In the table, 11 crystals that contain gallium are listed together with their density, formation energy and volume per atom, obtained from LDA calculations performed in Quantum ESPRESSO.

```
crystal       structure  density (g/cm³)  formation energy (eV/atom)  volume per atom (Å³)
Sc2AlGaIn2N6         C2              6.5                       -1.02                10.655
GaPt              P2_13             15.3                       -0.66                14.388
Y6AlGaC2          Fm-3m              5.0                       -0.48                21.823
AlGa2P3              Cm              3.6                       -0.47                19.737
Y6GaPbB2         P4/mmm              5.9                       -0.35                23.478
Ga2AsP             P3m1              4.9                       -0.35                20.779
Ga5InSbP5          P3m1              4.7                       -0.26                21.655
Ga4SbAs2P           R3m              5.3                       -0.24                22.770
Ga3SbN2           I-4m2              6.3                       -0.23                15.772
GaIn2Sb2As         P3m1              5.8                       -0.07                29.623
Ga2BSb3            P3m1              5.9                        0.19                24.145
```

In general, the formation energy is higher where the volume per atom is larger. A counterexample is Y6AlGaC2, whose volume per atom (21.823 Å³) is larger than that of Ga3SbN2 (15.772 Å³) but whose formation energy (-0.48 eV/atom) is lower than the value for Ga3SbN2 (-0.23 eV/atom). A mean formation energy of -0.12 eV/atom is obtained for the 5 crystals that contain antimony, compared with -0.55 eV/atom for the others. The lowest formation energy was calculated for Sc2AlGaIn2N6, -1.02 eV/atom, whereas Ga2BSb3 reaches the highest formation energy in the set, 0.19 eV/atom.